Computed shear modulus, formation energy, elastic constant C33 and bulk modulus of crystals that contain gallium

The table below lists shear modulus, formation energy, elastic constant C33 and bulk modulus for 18 crystals that contain gallium, all calculated with PBEsol in GPAW.

| crystal | shear modulus (GPa) | formation energy (eV/atom) | C33 (GPa) | bulk modulus (GPa) |
|---|---|---|---|---|
| Al2GaNi2 (P3m1) | 91.06 | −0.574 | 327.0 | 150.2 |
| V2Ga (I4/mmm) | 91.82 | −0.228 | 262.7 | 171.8 |
| AlGaBAs3 (P3m1) | 49.10 | −0.056 | 196.6 | 82.9 |
| TiGa (P4/mmm) | 75.05 | −0.518 | 196.2 | 130.5 |
| AlGaS3 (R3c) | 45.90 | −0.853 | 171.8 | 101.3 |
| GaAlAs2 (R3m) | 40.41 | −0.368 | 140.7 | 71.6 |
| GaF3 (R-3c) | 44.32 | −2.605 | 128.6 | 42.5 |
| Al2GaAs3 (I-4m2) | 40.09 | −0.389 | 107.7 | 71.9 |
| LiGaS2 (P-3m1) | 35.30 | −0.948 | 103.5 | 64.3 |
| GaCuSe2 (I-42d) | 29.96 | −0.462 | 96.7 | 71.7 |
| Ga5Sb4As (I-4) | 32.81 | −0.163 | 87.6 | 56.7 |
| NaGaTe2 (I4/mcm) | 10.41 | −0.574 | 74.7 | 25.8 |
| GaInSb2 (P-4m2) | 23.66 | −0.098 | 70.0 | 48.0 |
| Ga2Te5 (I4/m) | 20.00 | −0.222 | 66.6 | 22.7 |
| GaTlSb2 (P-4m2) | 20.54 | 0.029 | 63.2 | 44.1 |
| LiGaS2 (P3m1) | 17.08 | −0.910 | 60.8 | 43.2 |
| CaLiGa (P-6m2) | 13.80 | −0.250 | 35.4 | 28.3 |
| CaGa2Se4 (I-4) | 15.30 | −0.945 | 25.6 | 28.5 |

In most cases a higher shear modulus goes along with a higher bulk modulus. GaF3 goes against this: its shear modulus is higher than that of GaCuSe2 (44.32 GPa against 29.96 GPa), yet its bulk modulus is lower (42.5 GPa against 71.7 GPa). The highest bulk modulus in the table belongs to V2Ga, at 171.8 GPa, and the lowest to Ga2Te5, at 22.7 GPa.